Films with (11-20) faces: electron affinity and mean nearest-neighbour distance

Using GPAW with PBE, the electron affinity and mean nearest-neighbour distance were calculated for 16 films with (11-20) faces, and the results are collected below.

| crystal | crystal structure | film | electron affinity (eV) | mean nearest-neighbour distance (Å) |
|---|---|---|---|---|
| BP(11-20) | R-3m | 8.1 Å | 5.0 | 1.82 |
| SiSnC2(11-20) | R3m | 5.0 Å | 4.6 | 1.85 |
| TiSiC2(11-20) | R3m | 6.4 Å | 3.5 | 1.88 |
| Al2CS(11-20) | R-3m | 6.4 Å | 4.2 | 2.09 |
| BeSe(11-20) | wurtzite | 3.7 Å | 2.7 | 2.15 |
| BeGeAs2(11-20) | R3m | 7.7 Å | 4.7 | 2.29 |
| LiNbS3(11-20) | R3c | 12.6 Å | 5.2 | 2.34 |
| Li2Ga2Se3S(11-20) | – | 8 Å, S at the surface | 4.4 | 2.34 |
| MgCdS2(11-20) | P3m1 | 6.2 Å | 3.7 | 2.44 |
| Al2Ga3As5(11-20) | R3m | 8.1 Å | 4.0 | 2.47 |
| AlInSbP(11-20) | R3m | 6.5 Å | 4.6 | 2.49 |
| PtTeSe(11-20) | P-3m1 | 3.9 Å | 4.4 | 2.49 |
| Ga2InBiAs2(11-20) | P3m1 | 4.3 Å | 3.7 | 2.55 |
| In2SbP(11-20) | P3m1 | 6.7 Å | 4.3 | 2.63 |
| InAuTe2(11-20) | R3m | 9.3 Å | 4.3 | 2.74 |
| In2Te3(11-20) | R-3m | 4.3 Å | 4.3 | 2.81 |

For these crystals, electron affinity and mean nearest-neighbour distance vary largely independently of one another. The electron affinity ranges from 2.7 eV for BeSe(11-20) to 5.2 eV for LiNbS3(11-20).